Each of the 18 crystals of four elements in this table has its effective electron mass, elastic constant C13 and elastic constant C12 from an LDA calculation run in CP2K.

| crystal | electron mass (mₑ) | C13 (GPa) | C12 (GPa) |
|---|---|---|---|
| Al2GaInO6 (R3) | 0.318 | 122.42 | 165.6 |
| Al2InAs2P (I-4m2) | 0.111 | 56.18 | 32.3 |
| Ga4TeSe2S (P3m1) | 0.111 | 11.69 | 25.9 |
| Zn5TeSe2S2 (I-4m2) | 0.107 | 59.31 | 36.0 |
| RbKIBr (R3m) | 0.319 | 14.14 | 9.1 |
| AlBSbAs (R3m) | 0.312 | 36.23 | 41.6 |
| ZnGa2SiAs4 (I-42m) | 0.052 | 55.16 | 53.8 |
| Zn2CdHgTe4 (P3m1) | 0.045 | 31.48 | 37.8 |
| AlGaAg2S4 (I-4) | 0.167 | 68.96 | 72.4 |
| ScSb3Te2Se4 (R3m) | 0.328 | 24.58 | 27.2 |
| Zn3HgSe2S2 (P3m1) | 0.078 | 47.43 | 55.8 |
| MnBi2Te2Se2 (R-3m) | 0.692 | 32.71 | 32.4 |
| Ga4Te2SeS (P3m1) | 0.146 | 15.45 | 26.6 |
| Bi2TeSeS (R3m) | 0.123 | 28.86 | 26.3 |
| Mg2ZnCdO4 (P3m1) | 0.214 | 98.64 | 101.6 |
| ScGeBiTe4 (R3m) | 0.427 | 27.60 | 23.1 |
| Rb2Ca2SbAs (P4mm) | 0.225 | 16.16 | 5.6 |
| Cs2HgSnTe4 (I-42m) | 0.281 | 11.12 | 14.3 |

Sorting the table by elastic constant C13 reveals a broad trend: crystals with a higher elastic constant C13 mostly have a higher elastic constant C12 too. Al2InAs2P and AlBSbAs do not fit the pattern. The elastic constant C13 of Al2InAs2P, 56.18 GPa, is higher than that of AlBSbAs, 36.23 GPa, but its elastic constant C12 is lower: 32.3 GPa versus 41.6 GPa. Those that contain aluminium, 4 in all, reach a mean elastic constant C13 of 70.95 GPa, while the remaining crystals average 33.88 GPa. Across the table, elastic constants C13 run from 11.12 GPa for Cs2HgSnTe4 to 122.42 GPa for Al2GaInO6.